In this section we turn to 12 crystals of space group C2/m that contain silicon, whose band gaps were calculated with PBE using CP2K 2026.2 and are set out in the table below. The crystal structures used here had been relaxed beforehand with r2SCAN. The column of mean atomic masses is derived from the formulae and does not depend on the calculations. As is usual for PBE, the band gaps obtained here are likely to be smaller than measured ones. It should be kept in mind that such calculations say nothing about whether every one of these crystals can be made. Some exist only on paper.

| crystal | band gap (eV) | mean atomic mass (u) |
|---|---|---|
| Si3GeO8 | 4.0 | 23.74 |
| Ti2W3Si4 | 0.0 | 84.40 |
| SiGe3O8 | 2.2 | 31.16 |
| Ti3SiO8 | 1.4 | 24.97 |
| Pd2W3Si4 | 0.0 | 97.41 |
| Zr2W3Si4 | 0.0 | 94.03 |
| Y2Si2O7 | 4.9 | 31.45 |
| SiGeSn2O8 | 1.6 | 38.84 |
| TiSiO4 | 2.5 | 23.32 |
| Pt2W3Si4 | 0.0 | 117.11 |
| YScSi2O7 | 4.6 | 27.46 |
| ZrSi2GeO8 | 3.1 | 29.00 |

Although the mean atomic mass of SiGe3O8 (31.16 u) is close to that of Y2Si2O7 (31.45 u), the two are clearly apart in band gap, with 2.2 eV against 4.9 eV. A tendency can be seen between the two properties, in that a higher mean atomic mass usually comes with a smaller band gap. A departure from this tendency is seen for Y2Si2O7 and Ti3SiO8. Of the two, Y2Si2O7 has the higher mean atomic mass, 31.45 u compared with 24.97 u, whereas its band gap, 4.9 eV, is larger than the 1.4 eV of Ti3SiO8. Averaged over the 8 crystals that contain oxygen, the band gap comes to 3.0 eV, compared with 0.0 eV for the remainder.